Computed maximum zone-centre phonon frequency without LO shift and band gap across crystals that contain nitrogen

The table lists maximum zone-centre phonon frequency without LO shift and band gap for 6 crystals that contain nitrogen. All values were obtained from PBE calculations in ABINIT 10.8.3.

```
crystal,"max. phonon at Γ, no LO shift (cm⁻¹)",band gap (eV)
ZnSiN2 (P3m1),989,0.65
Al2PN (P3m1),634,0.00
GaBiN2 (P3m1),535,0.00
TiN (rock salt),507,0.00
Ca3AsN (Pm-3m),344,0.71
Ca3BiN (Pm-3m),283,0.37
```

The tabulated values show no consistent link between maximum zone-centre phonon frequency without LO shift and band gap.